The values in the following table, the density, formation energy and transverse speed of sound of 12 crystals of space group Pmm2, were obtained from SevenNet-0 calculations in SevenNet. Only the mean atomic mass is not a calculated result. It is obtained from the formula.

```
crystal      density (g/cm³)  formation energy (eV/atom)  transverse speed of sound (km/s)  mean atomic mass (u)
Ni3Ir                 12.853                        0.01                             2.341                 92.07
NiAu2Pd3Sn2           12.412                       -0.28                             0.812                126.16
PdPtTeSe               8.628                       -0.31                             1.148                127.02
PtIrWMo               17.991                       -0.40                             1.980                166.77
Ta3Nb3As2P4            9.051                       -0.79                             2.599                 91.28
ZrMoN2                 8.008                       -0.91                             3.679                 53.80
Mg3Cd3SeS5             4.503                       -0.92                             2.509                 54.12
HfMoN2                11.549                       -0.97                             3.115                 75.61
TiMoN2                 7.131                       -1.01                             4.099                 42.96
ZrHf3Se8               7.389                       -1.15                             1.525                104.87
CaMgAsCl               2.874                       -1.29                             2.315                 43.69
CaTi2PbO6              5.309                       -2.77                             2.627                 43.90
```

Of the crystals in the table, TiMoN2 has the highest transverse speed of sound, at 4.099 km/s, while NiAu2Pd3Sn2 has the lowest, at 0.812 km/s. The mean atomic mass and the transverse speed of sound largely run against each other: a higher mean atomic mass usually comes with a lower transverse speed of sound.

Not every pair fits, however. Compared with CaMgAsCl, HfMoN2 has the higher mean atomic mass, 75.61 u against 43.69 u, and still its transverse speed of sound of 3.115 km/s is higher than the 2.315 km/s of CaMgAsCl. The transverse speed of sound falls step by step along TiMoN2 4.099 km/s, ZrMoN2 3.679 km/s, HfMoN2 3.115 km/s, where one element is replaced by the next one down its group.